The table lists surface energy and mean nearest-neighbour distance for 13 films that contain iron, calculated with PET-OMat-S in UPET 0.3.1.

```
crystal	crystal structure	film	surface energy (J/m²)	mean nearest-neighbour distance (Å)
FeNiB2(010)	P2_1/m	7.5 Å	2.81	1.93
FeCoB2(100)	Pmn2_1	4.5 Å	3.00	1.94
FeCoPd(100)	I4mm	7.2 Å	1.89	2.43
FeTe2(110)	Pnnm	11.9 Å	0.71	2.54
FeCo8Ni3(10-10)	P-31m	3.7 Å	2.50	2.35
FeCo(010)	P2_1/m	6.0 Å	2.36	2.40
FeCoNi2(110)	Pmm2	4.1 Å	2.01	2.40
BaFe2P2(101)	I4/mmm	14.5 Å	1.21	2.41
Fe3Pd(111)	Cu3Au type	6.5 Å	1.85	2.56
BaFe2As2(100)	I4/mmm	7.8 Å	0.80	2.54
VFe(110)	CsCl type	6.1 Å	2.43	2.43
MnFeNi(110)	I4mm	6.9 Å	2.31	2.44
FeNi2(100)	I4/mmm	5.0 Å	2.46	2.41
```

Mean nearest-neighbour distance ranges from 1.93 Å for FeNiB2(010) to 2.56 Å for Fe3Pd(111). A smaller mean nearest-neighbour distance is mostly found in crystals whose surface energy is higher. An exception: MnFeNi(110) has a higher surface energy than BaFe2P2(101) (2.31 J/m² against 1.21 J/m²), while its mean nearest-neighbour distance is larger (2.44 Å against 2.41 Å).